**Calculated minimum direct gaps of crystals that contain tellurium**

Values: minimum direct gaps of 9 crystals that contain tellurium, obtained from PBE calculations run in GPAW. The mean atomic mass is not a calculated result but follows from the formula.

| crystal | minimum direct gap (eV) | mean atomic mass (u) |
|---|---|---|
| Na4MgTe2Cl2 (I4/mmm) | 1.38 | 49.15 |
| Mg2Cd3TeSe4 (Cm) | 1.04 | 82.93 |
| Zn3BeTe4 (Cm) | 1.59 | 89.44 |
| NaTeH6O6F (R3) | 3.77 | 18.11 |
| K6CdTe4 (P6_3mc) | 1.67 | 77.95 |
| Li3SbTe4 (P-43m) | 0.88 | 81.62 |
| Zn3Cd3TeSe3S2 (P31m) | 0.85 | 80.17 |
| GeTe4C (Cc) | 0.51 | 99.17 |
| MgTe (P6_422) | 1.65 | 75.95 |

In most pairs of crystals, the one with the larger minimum direct gap has the lower mean atomic mass. Zn3BeTe4 goes against this: its minimum direct gap is larger than that of Zn3Cd3TeSe3S2 (1.59 eV against 0.85 eV), yet its mean atomic mass is higher (89.44 u against 80.17 u). K6CdTe4 is another exception: its minimum direct gap is larger than that of Na4MgTe2Cl2 (1.67 eV against 1.38 eV), yet its mean atomic mass of 77.95 u is higher than the 49.15 u of Na4MgTe2Cl2. The minimum direct gap is largest for NaTeH6O6F, at 3.77 eV, and smallest for GeTe4C, at 0.51 eV.